Calculations with PET-OMAD-S in UPET 0.3.1 provided the mean nearest-neighbour distances of 10 crystals that contain indium, which are summarized in the table below. The mean atomic mass listed in the table is not a calculated result. It follows directly from the chemical formula.

| crystal | structure | mean nearest-neighbour distance (Å) | mean atomic mass (u) |
|---|---|---|---|
| InHg | R-3m | 3.01 | 157.7 |
| In4Sb3N | Amm2 | 2.49 | 104.8 |
| AlIn4SbP4 | I-4 | 2.49 | 73.2 |
| In7As2N5 | R3m | 2.25 | 73.1 |
| InAgS2 | Ama2 | 2.45 | 71.7 |
| Al2InSbP2 | Cm | 2.44 | 58.7 |
| YGaInN3 | Cm | 2.05 | 52.6 |
| Sc3InN4 | Cmmm | 2.23 | 38.2 |
| YAl4InN6 | Cm | 1.94 | 33.0 |
| Al5InN6 | C2/m | 2.03 | 27.8 |

- The mean nearest-neighbour distance and the mean atomic mass tend to rise together: a larger mean nearest-neighbour distance usually comes with a higher mean atomic mass.
- An exception is found in InAgS2 and In7As2N5. The mean nearest-neighbour distance is 2.45 Å for InAgS2 and 2.25 Å for In7As2N5, so InAgS2 has the larger mean nearest-neighbour distance, while its mean atomic mass, 71.7 u, is lower than that of In7As2N5, 73.1 u.
- The mean nearest-neighbour distance ranges from 1.94 Å for YAl4InN6 to 3.01 Å for InHg.